## Table of effective electron mass and band gap for crystals that contain lanthanum

Below are the effective electron mass and band gap of 6 crystals that contain lanthanum. The values come from SCAN calculations done in VASP, not from measurement. All structures were first relaxed with LDA and then used as they were. Unlike the other columns, the mean atomic mass is simply worked out from the formula.

```
crystal     structure  mean atomic mass (u)  electron mass (mₑ)  band gap (eV)
LaAgI4         Pmc2_1                 125.7                 1.0           2.18
La2AlGaO6        C2/m                  47.1                 0.7           4.49
KLaHf2O6       P4/mmm                  63.1                 0.6           4.04
La2AlGaS6        C2/m                  56.7                 0.5           1.06
La2AlGaSe6       C2/m                  84.8                 0.3           0.60
LiLaSb2O7       I-4m2                  45.6                 0.3           0.76
```

The effective electron mass and the band gap broadly follow each other in this table: where one is larger, the other is mostly larger. An example that does not fit is LaAgI4, whose effective electron mass (1.0 mₑ) is larger than that of La2AlGaO6 (0.7 mₑ), although its band gap (2.18 eV) is smaller than that of La2AlGaO6 (4.49 eV).